Computed work function and density of states near the Fermi level for films with (010) faces

Below are the work function and density of states near the Fermi level of 13 films with (010) faces. All values come from calculations with PBE in CP2K 2026.2. Structures used here come from an earlier relaxation with PBEsol.

| crystal | crystal structure | film | work function (eV) | DOS within 0.2 eV of the Fermi level (states/eV per atom) |
|---|---|---|---|---|
| WSiGe(010) | Pmmn | 16.0 Å | 4.523 | 0.53 |
| RuGeO4(010) | Cmmm | 9.5 Å | 6.254 | 0.56 |
| CoTe2(010) | Pnnm | 9.3 Å | 4.688 | 0.66 |
| TaNb(010) | Cmmm | 4.6 Å | 4.663 | 1.31 |
| Zr4CN3(010) | C2/m | 6.4 Å | 3.368 | 0.65 |
| Pt3Ge(010) | C2/m | 7.8 Å | 5.243 | 0.69 |
| Ni2Pd4Si3(010) | Amm2 | 10.6 Å | 4.579 | 0.30 |
| MoP2(010) | Cmc2_1 | 16.7 Å | 4.915 | 0.23 |
| TaNb2N3(010) | Cm | 4.4 Å | 4.013 | 0.87 |
| Zr3Hf2N5(010) | Immm | 6.8 Å | 2.161 | 0.34 |
| TaVH(010) | Cm | 8.1 Å | 3.690 | 0.85 |
| HfTi2N3(010) | C2/c | 4.6 Å | 3.223 | 0.61 |
| Cs2Rb(010) | Fmmm | 18.9 Å | 2.069 | 0.99 |

The largest work function in the table belongs to RuGeO4(010) (6.254 eV), the smallest to Cs2Rb(010) (2.069 eV). Between the work function and the density of states near the Fermi level, no clear relation can be seen in these results. On average, the work function is 5.340 eV for the 3 crystals that contain germanium and 3.737 eV for the rest.